The work function and maximum atomic spin moment of films that contain phosphorus

The 6 films that contain phosphorus in the table below were calculated with PBE in CP2K 2026.2, and for each we give the work function and maximum atomic spin moment. Structural relaxation was carried out separately, with PBEsol, ahead of these calculations.

| crystal | crystal structure | film | work function (eV) | max. spin moment of an atom (μB) |
|---|---|---|---|---|
| BaMn2P2(101) | I4/mmm | 7.2 Å | 3.9 | 3.23 |
| LaCo2P2(101) | I4/mmm | 7.1 Å | 4.2 | 0.00 |
| SrCo2P2(101) | I4/mmm | 3.5 Å | 4.5 | 0.78 |
| MnP(100) | Pnma | 10.3 Å | 4.6 | 2.60 |
| LiCrPBr(11-20) | P3m1 | 3.5 Å | 4.8 | 3.48 |
| Fe3B10P2(010) | – | 8 Å, P at the surface | 5.2 | 1.02 |

The work function and the maximum atomic spin moment do not appear to be related in any systematic way here. Of all the entries, LiCrPBr(11-20) reaches the largest maximum atomic spin moment (3.48 μB), while LaCo2P2(101) has the smallest maximum atomic spin moment (0.00 μB).